Listed are 13 point defects in crystals that contain niobium together with their distance to the site's neighbours and change in volume per atom. The numbers come from calculations with r2SCAN, run in VASP.

| crystal | crystal structure | defect | mean distance to neighbours (Å) | change in volume (%) |
|---|---|---|---|---|
| Nb3Si | Pm-3n | Ta-doped, cell of 32 atoms | 2.96 | 0.016 |
| Nb3Ga2 | P4/mbm | 25% Si | 2.64 | -1.293 |
| NbAs | I4_1md | Si-doped, cell of 36 atoms | 2.61 | -0.187 |
| TaNbAsP | Pc | 12.5% O | 2.48 | -2.059 |
| Ta2Nb3N5 | C2 | 10% As | 2.41 | 6.369 |
| Hf2Ta3NbC6 | P2/m | Pb-doped, cell of 24 atoms | 2.40 | 3.489 |
| NbCrN | P4/nmm | 25% Bi | 2.37 | 7.149 |
| TaNbCN | P3m1 | 11.1% F | 2.35 | 0.789 |
| Hf2Ti2NbC5 | R3m | 20% B | 2.33 | 2.246 |
| LiNbO2 | P6_3/mmc | 25% Na | 2.31 | 3.551 |
| Zr2TaNbN4 | Pmm2 | 25% Sc | 2.27 | -0.775 |
| NbMoC2 | P-3m1 | 25% Ta | 2.26 | -0.028 |
| LiNbO3 | R3c | 12.5% Si | 1.81 | -0.527 |

If you sort the entries by change in volume per atom, the distance to the site's neighbours does not follow any clear pattern. The distance to the site's neighbours spans a range from 1.81 Å for LiNbO3 with 12.5% Si up to 2.96 Å for Ta-doped Nb3Si, which mark the smallest and largest values in the set.